## Crystals of space group P2/m: calculated density, lattice parameter b and lattice parameter a

Listed below are the density, lattice parameter b and lattice parameter a of 6 crystals of space group P2/m, as calculated using BLYP and the SIESTA code. The mean atomic mass listed in the table follows from the composition and requires no calculation.

\begin{tabular}{lrrrr}
\hline
crystal & mean atomic mass (u) & density (g/cm³) & b (Å) & a (Å) \\
\hline
TiMo3N4 & 49 & 7.779 & 2.9172 & 5.0379 \\
Ti3Nb2Ru5 & 83 & 8.764 & 3.1227 & 7.0517 \\
Ti3Ta2Ru5 & 101 & 10.627 & 3.1640 & 7.0682 \\
HfMo3N4 & 65 & 9.826 & 2.9848 & 5.0968 \\
ZrMo3N4 & 54 & 8.120 & 2.9889 & 5.1150 \\
SrNb2C2 & 59 & 5.349 & 3.3463 & 5.0593 \\
\hline
\end{tabular}

Among the crystals considered, Ti3Ta2Ru5 has the largest lattice parameter a (7.0682 Å) and TiMo3N4 the smallest (5.0379 Å). For most of the crystals, a higher mean atomic mass goes together with a larger lattice parameter a. One departure from the trend involves HfMo3N4 and ZrMo3N4: HfMo3N4 has the higher mean atomic mass of the two (65 u versus 54 u) but the smaller lattice parameter a (5.0968 Å versus 5.1150 Å). Averaged over the 3 crystals that contain molybdenum, the lattice parameter a is 5.0832 Å, and over the others 6.3931 Å.